Here are ionisation energy, electron affinity and minimum direct gap for 9 films with (110) faces. None of these are measured. They were calculated with PBEsol+D3(BJ) in GPAW. The atomic positions and cells were first relaxed with PBE.

| crystal | crystal structure | film | ionisation energy (eV) | electron affinity (eV) | minimum direct gap (eV) |
|---|---|---|---|---|---|
| BaCaCl4(110) | – | 10 Å, Ca at the surface | 6.6 | 2.222 | 4.343 |
| ZnBeSe2(110) | I-42d | 9.7 Å | 5.9 | 3.316 | 2.558 |
| BaPbCl4(110) | – | 10 Å, Pb at the surface | 6.8 | 3.356 | 3.697 |
| LiCdAs(110) | half-Heusler | 4.5 Å | 4.4 | 3.371 | 0.984 |
| Sn(110) | diamond | 7.0 Å, H-capped | 4.6 | 3.827 | 0.737 |
| GaN(110) | zinc blende | 6.4 Å | 5.9 | 4.333 | 1.745 |
| SiS2(110) | I-42d | 12.0 Å | 6.8 | 4.336 | 2.457 |
| GaAgSe2(110) | I-42d | 8.6 Å | 5.7 | 4.435 | 1.314 |
| ZnO(110) | zinc blende | 9.8 Å | 6.1 | 4.965 | 1.094 |

BaCaCl4(110) has the largest minimum direct gap, at 4.343 eV. Sn(110) has the smallest, at 0.737 eV. Sort the crystals by minimum direct gap. The ionisation energy then mostly rises along the list. So a larger minimum direct gap tends to go with a higher ionisation energy. Compare BaCaCl4(110) with SiS2(110). BaCaCl4(110) has the larger minimum direct gap: 4.343 eV against 2.457 eV. Its ionisation energy is lower, though: 6.6 eV against 6.8 eV.